Surface energy and mean nearest-neighbour distance across films with (010) faces that contain aluminium

I ran 13 films with (010) faces that contain aluminium through the unnamed code at the PBE level. The table gives their surface energy and mean nearest-neighbour distance.

| crystal | crystal structure | film | surface energy (J/m²) | mean nearest-neighbour distance (Å) |
|---|---|---|---|---|
| AlGaIn3As3N2(010) | Cm | 7.8 Å | 0.395 | 2.16 |
| AlTlAsP(010) | Pm | 14.6 Å | 0.404 | 2.46 |
| KEuAl2Au2(010) | Cm | 7.3 Å | 0.505 | 2.80 |
| Al3Ga2(010) | C2/m | 5.9 Å | 0.688 | 2.82 |
| Al2InAs3(010) | Imm2 | 12.4 Å | 0.694 | 2.49 |
| Ba3Al2Si2(010) | Immm | 12.8 Å | 0.726 | 2.93 |
| Al3Ag(010) | P2/c | 11.5 Å | 0.784 | 2.80 |
| Al5Cu3Rh2(010) | Cm | 4.1 Å | 1.441 | 2.47 |
| AlBN2(010) | Pmc2_1 | 5.0 Å | 1.538 | 1.58 |
| TiAl6Mo(010) | C2/m | 9.5 Å | 1.812 | 2.67 |
| TiTaAl4(010) | Amm2 | 3.9 Å | 1.817 | 2.75 |
| HfNbAl6(010) | C2/m | 9.7 Å | 1.875 | 2.71 |
| Y2Sc3AlN6(010) | C2/m | 9.7 Å | 2.078 | 2.10 |

In this set, surface energy and mean nearest-neighbour distance look unrelated. For TiTaAl4(010) the mean nearest-neighbour distance is 2.75 Å, for KEuAl2Au2(010) it is 2.80 Å, so nearly the same. The surface energy is 1.817 J/m² for TiTaAl4(010) but 0.505 J/m² for KEuAl2Au2(010).